This brief covers 11 crystals that contain silicon. The mean nearest-neighbour distance, Fermi velocity, formation energy and density of states near the Fermi level in the table come from my PW91 calculations in GPAW 26.7.0.

```
crystal,structure,mean nearest-neighbour distance (Å),mean Fermi velocity (×10⁵ m/s),formation energy (eV/atom),DOS within 0.2 eV of the Fermi level (states/eV per atom)
PtSi,wurtzite,2.35,9.104,-0.3830,0.3
NiPdSi,half-Heusler,2.40,4.745,-0.4448,0.7
CoSi,CsCl type,2.42,2.550,-0.3448,0.8
NiSi,CsCl type,2.46,6.962,-0.2304,0.3
PdPtSi,half-Heusler,2.49,6.168,-0.6505,0.5
IrSi,CsCl type,2.61,3.301,-0.2002,1.2
ZrTaSi2,P4/mmm,2.62,4.442,-0.3619,0.5
Si2Sn,P6/mmm,2.67,9.983,0.4587,0.6
Si2Sn,I4/mmm,2.68,11.678,0.4216,0.5
Al2Si,CdI2 type,2.76,13.577,0.1651,0.4
SiPb,I-4m2,2.90,11.360,0.5513,0.5
```

For formation energy, the range runs from -0.6505 eV/atom for PdPtSi up to 0.5513 eV/atom for SiPb. Crystals with a larger mean nearest-neighbour distance mostly have a higher formation energy as well, though not in every case. Compare PdPtSi with PtSi: PdPtSi has the larger mean nearest-neighbour distance (2.49 Å versus 2.35 Å), but a formation energy (-0.6505 eV/atom) that is lower than that of PtSi (-0.3830 eV/atom).